### Status of the band gap and maximum lasting d-shell moment calculations for crystals that contain nickel

I have now computed band gap and maximum lasting d-shell moment for 13 crystals that contain nickel with PBEsol+DMFT, running w2dynamics 1.1.5 on the bands of Quantum ESPRESSO 7.5, and the results are collected in the following table. The crystal structures used here had already been relaxed with HSE06 before I ran these calculations. The DMFT results are for the paramagnetic state at 600 K.

```json
[
  {"crystal": "Mg2NiO3 (Immm)", "band gap (eV)": 5.4, "max. lasting moment of a d shell (μB)": 1.88},
  {"crystal": "ZrNiO3 (R-3)", "band gap (eV)": 4.5, "max. lasting moment of a d shell (μB)": 1.88},
  {"crystal": "NiMoO4 (Cmcm)", "band gap (eV)": 3.6, "max. lasting moment of a d shell (μB)": 1.85},
  {"crystal": "Sr3NiO4 (Pm-3m)", "band gap (eV)": 3.4, "max. lasting moment of a d shell (μB)": 1.94},
  {"crystal": "NiWO4 (P2/c)", "band gap (eV)": 3.4, "max. lasting moment of a d shell (μB)": 1.85},
  {"crystal": "BaY2NiO5 (Immm)", "band gap (eV)": 2.5, "max. lasting moment of a d shell (μB)": 1.84},
  {"crystal": "MgNiO3 (R-3)", "band gap (eV)": 1.7, "max. lasting moment of a d shell (μB)": 0.02},
  {"crystal": "Lu2NiO4 (I4/mmm)", "band gap (eV)": 1.4, "max. lasting moment of a d shell (μB)": 1.79},
  {"crystal": "Y2NiO4 (I4/mmm)", "band gap (eV)": 1.1, "max. lasting moment of a d shell (μB)": 1.80},
  {"crystal": "ZrNiGe (half-Heusler)", "band gap (eV)": 0.6, "max. lasting moment of a d shell (μB)": 0.02},
  {"crystal": "TiNiGe (half-Heusler)", "band gap (eV)": 0.5, "max. lasting moment of a d shell (μB)": 0.02},
  {"crystal": "La2NiSe4 (I4/mmm)", "band gap (eV)": 0.0, "max. lasting moment of a d shell (μB)": 0.55},
  {"crystal": "La2NiS4 (I4/mmm)", "band gap (eV)": 0.0, "max. lasting moment of a d shell (μB)": 0.54}
]
```

I split the table: the mean maximum lasting d-shell moment is 1.65 μB for the 9 crystals that contain oxygen and 0.28 μB for the remaining ones. Broadly, a crystal with a larger maximum lasting d-shell moment also has a larger band gap in these results. The trend fails for La2NiSe4 and MgNiO3. La2NiSe4 leads in maximum lasting d-shell moment, 0.55 μB to 0.02 μB, and yet its band gap of 0.0 eV is smaller than the 1.7 eV of MgNiO3.